### Computed density of states near the Fermi level, volume per atom and formation energy in crystals that contain germanium

Below are 14 crystals that contain germanium. Their density of states near the Fermi level, volume per atom and formation energy come from r2SCAN calculations run in the unnamed code.

| crystal | DOS within 0.2 eV of the Fermi level (states/eV per atom) | volume per atom (Å³) | formation energy (eV/atom) |
|---|---|---|---|
| Cd2Ge3 (C2/m) | 0.449 | 20.86 | 0.31 |
| SiGe2Pb3 (P3m1) | 0.112 | 31.27 | 0.29 |
| GeSn3 (I-42d) | 0.480 | 25.39 | 0.20 |
| Mg2Ge3 (C2/m) | 0.383 | 19.18 | 0.10 |
| SiGe2Sn3 (P3m1) | 0.010 | 28.25 | 0.07 |
| WMoSi2Ge2 (Amm2) | 0.094 | 14.21 | -0.16 |
| Ti3WSi2Ge2 (Pmmm) | 0.487 | 15.12 | -0.29 |
| NiPdGe2 (P2_1/m) | 0.325 | 14.75 | -0.33 |
| Ti3TaSi2Ge2 (Pmmm) | 0.545 | 15.52 | -0.40 |
| Ti3VSi2Ge2 (Pmmm) | 0.593 | 14.80 | -0.41 |
| Ti3NbSi2Ge2 (Pmmm) | 0.548 | 15.56 | -0.44 |
| CoPtSiGe (Pmc2_1) | 0.198 | 13.83 | -0.44 |
| YPd2Ge2 (I4/mmm) | 0.477 | 18.21 | -0.85 |
| BaGeO3 (cubic perovskite) | 0.124 | 12.02 | -2.31 |

The largest volume per atom in the set belongs to SiGe2Pb3 at 31.27 Å³, the smallest to BaGeO3 at 12.02 Å³. The formation energy and the volume per atom tend to go together. A higher formation energy usually comes with a larger volume per atom. One case against the tendency: WMoSi2Ge2 has a formation energy of -0.16 eV/atom and YPd2Ge2 one of -0.85 eV/atom, but the volume per atom of WMoSi2Ge2 (14.21 Å³) is smaller than that of YPd2Ge2 (18.21 Å³). Down the group, the volume per atom goes up at some steps and down at others: Ti3VSi2Ge2 14.80 Å³, Ti3NbSi2Ge2 15.56 Å³, Ti3TaSi2Ge2 15.52 Å³.